### Calculated substitution energy and gap between filled and empty levels of selenium-doped crystals that contain sulfur

For each of 18 selenium-doped crystals that contain sulfur, the table gives substitution energy and gap between filled and empty levels. The values come from calculations with PBE, carried out in VASP 6.6.1.

```
crystal    crystal structure                                                                defect  substitution energy (eV)  gap between filled and empty levels (eV)
V2SiS2N2               P-6m2  Se-doped, −2.4% biaxial strain in the (0001) plane, cell of 28 atoms                     7.910                                      0.00
AgBiS                   Pnma                                            Se-doped, cell of 24 atoms                    -0.080                                      0.00
PdS                   P4_2/m                                            Se-doped, cell of 32 atoms                     0.158                                      0.00
ZrSiS                 P4/nmm                                            Se-doped, cell of 24 atoms                     0.517                                      0.00
Cu3TeS3Cl                R3m  Se-doped, +0.8% biaxial strain in the (0001) plane, cell of 32 atoms                     1.370                                      0.00
CdHgS2                  P3m1                                            Se-doped, cell of 36 atoms                    -0.057                                      0.15
Pb2TeS                  R-3m  Se-doped, −1.5% biaxial strain in the (0001) plane, cell of 28 atoms                    -0.051                                      0.36
MnCd2S3                 P3m1                                            Se-doped, cell of 24 atoms                     0.177                                      0.36
PbS                rock salt                                            Se-doped, cell of 32 atoms                     0.003                                      0.48
Cu3BiS3           P2_12_12_1                                            Se-doped, cell of 28 atoms                     0.130                                      0.64
Cu3AuSO                  R3m                                            Se-doped, cell of 24 atoms                     0.464                                      1.09
Li2CdSnS4             Pmn2_1                                            Se-doped, cell of 32 atoms                     0.167                                      1.83
TaCu3S4                P-43m                                            Se-doped, cell of 32 atoms                     0.199                                      1.88
NaS2                   I-42d                                            Se-doped, cell of 24 atoms                     0.085                                      1.92
ZnS                   P6_3mc                                            Se-doped, cell of 48 atoms                     0.265                                      1.95
ZrSO                   P2_13                                            Se-doped, cell of 24 atoms                     0.516                                      2.35
S                     P3_121                                            Se-doped, cell of 27 atoms                     0.098                                      2.40
CaS              zinc blende                                            Se-doped, cell of 32 atoms                     0.260                                      3.42
```

Across the table, the substitution energy ranges from -0.080 eV for Se-doped AgBiS to 7.910 eV for Se-doped V2SiS2N2. No clear relation between gap between filled and empty levels and substitution energy is seen in this table. The defects are neutral. Their energies refer to atoms exchanged with the pure elements.